Density, mean nearest-neighbour distance and maximum zone-centre phonon frequency without LO shift of crystals that contain zinc

For 15 crystals that contain zinc, the table reports density, mean nearest-neighbour distance and maximum zone-centre phonon frequency without LO shift as obtained from calculations with PET-MAD-S 1.6. These calculations were carried out in UPET.

```
crystal	density (g/cm³)	mean nearest-neighbour distance (Å)	max. phonon at Γ, no LO shift (cm⁻¹)
ZnCuAgPt (Pmm2)	12.370	2.577	198.59
ZnPdRuPb (P4mm)	12.222	2.721	186.29
ZnAg2Sn (Heusler)	8.838	2.900	112.23
Zn2CdTe2Se (P3m1)	5.590	2.590	213.20
ZnCu2GeSe4 (I-42m)	5.521	2.409	248.21
Zn2InAgSe4 (Pm)	5.486	2.478	237.03
Y3ZnN (Pm-3m)	5.304	2.581	381.65
Zn3Te2S (Cm)	5.286	2.464	283.39
ZnAl (WC type)	4.947	2.779	236.98
Sr2ZnN2 (I4/mmm)	4.716	2.108	678.55
Mg2Zn3Te4S (Cm)	4.621	2.559	306.53
MgZnTe2 (P-4m2)	4.619	2.693	275.82
ZnSnSeS (R3m)	4.433	2.493	297.84
MgZn2SeS2 (P3m1)	3.809	2.367	360.07
ZnH8Br2N4 (C2/m)	3.060	1.300	3376.67
```

Of the crystals listed, ZnCuAgPt has the highest density, at 12.370 g/cm³. The lowest density belongs to ZnH8Br2N4, at 3.060 g/cm³. Crystals with a higher density tend to have a lower maximum zone-centre phonon frequency without LO shift. The trend does not hold for Y3ZnN relative to MgZnTe2. The density is higher for Y3ZnN (5.304 g/cm³) than for MgZnTe2 (4.619 g/cm³). The maximum zone-centre phonon frequency without LO shift of Y3ZnN (381.65 cm⁻¹) is nonetheless higher than that of MgZnTe2 (275.82 cm⁻¹).